Data for crystals of space group R-3m: calculated volume per atom and density

Listed here are 15 crystals of space group R-3m with their volume per atom and density. These are calculated values, obtained with PET-OMat-S in UPET, not measurements. The mean atomic mass is given from the formula of each crystal. No calculation of the structure enters it.

| crystal | volume per atom (Å³) | density (g/cm³) | mean atomic mass (u) |
|---|---|---|---|
| NiSnTe2 | 24.3 | 7.4 | 108.2 |
| Mn2GaTlCo4 | 12.7 | 10.1 | 77.5 |
| MnFeCo3Ni3 | 11.1 | 8.7 | 58.0 |
| CuW | 14.4 | 14.3 | 123.7 |
| AlCu4 | 12.5 | 7.5 | 56.2 |
| Sc3AlN4 | 10.8 | 4.2 | 27.2 |
| GeSnO4 | 25.1 | 2.8 | 42.6 |
| Li3Ga2 | 15.1 | 3.5 | 32.1 |
| Li5Zn2 | 16.1 | 2.4 | 23.6 |
| Mg3Hg2O5 | 11.7 | 7.8 | 55.4 |
| Ta6V7 | 15.8 | 11.7 | 110.9 |
| MgSnSe2 | 24.6 | 5.1 | 75.2 |
| CaZrPd4Bi2 | 20.9 | 9.7 | 121.9 |
| Co3Sn2S2 | 15.8 | 7.2 | 68.3 |
| Cd4SnS5 | 21.7 | 5.6 | 72.9 |

The highest density in the table belongs to CuW (14.3 g/cm³). The lowest density belongs to Li5Zn2 (2.4 g/cm³). Broadly, the density follows the mean atomic mass: a higher mean atomic mass mostly goes with a higher density.

One exception is MgSnSe2. Its mean atomic mass is higher than that of Mg3Hg2O5 (75.2 u against 55.4 u), yet its density is lower (5.1 g/cm³ against 7.8 g/cm³). MgSnSe2 is less dense than Mg3Hg2O5 even though its atoms are heavier. The reason is that they take up more room, 24.6 Å³ per atom against 11.7 Å³, and density is the mean atomic mass divided by the volume per atom.

Not all crystals in this list are known to be makeable, and calculations like these cannot settle that. Some exist only on paper.